**Crystals that contain germanium and their minimum direct gap, effective hole mass and effective electron mass**

The table below lists the minimum direct gap, effective hole mass and effective electron mass of 11 crystals that contain germanium, as calculated with r2SCAN in VASP. The crystal structures had been relaxed with PBEsol before these calculations.

```
crystal    structure  minimum direct gap (eV)  hole mass (mₑ)  electron mass (mₑ)
Mg2GeSnO6         R3                     4.03             1.9                0.33
MgGeO3          C2/c                     3.48             2.0                0.37
SiGeSn2O8       Cmmm                     2.16             1.4                0.25
Ti3GeO8         P2/m                     2.02             1.9                0.81
Zr2SiGeO8       Pmmm                     2.01             2.4                0.42
GeSn3O8         P2/m                     1.71             1.4                0.22
Ge3Pb5O8        Imm2                     1.31             1.8                0.36
Si3Ge7          Imm2                     1.09             0.1                0.26
TiMnRhGe       F-43m                     0.55             0.3                3.07
Ge4SnTe4S        R3m                     0.50             0.1                0.12
Si3Ge2Sn        Imm2                     0.46             0.1                0.27
```

On the whole, the crystals with the larger minimum direct gap are also those with the larger effective hole mass. Compare Mg2GeSnO6 with Zr2SiGeO8. The minimum direct gap is larger for Mg2GeSnO6 (4.03 eV, against 2.01 eV), while the effective hole mass of Mg2GeSnO6 is smaller (1.9 mₑ, against 2.4 mₑ). The largest minimum direct gap is found for Mg2GeSnO6 and the smallest for Si3Ge2Sn.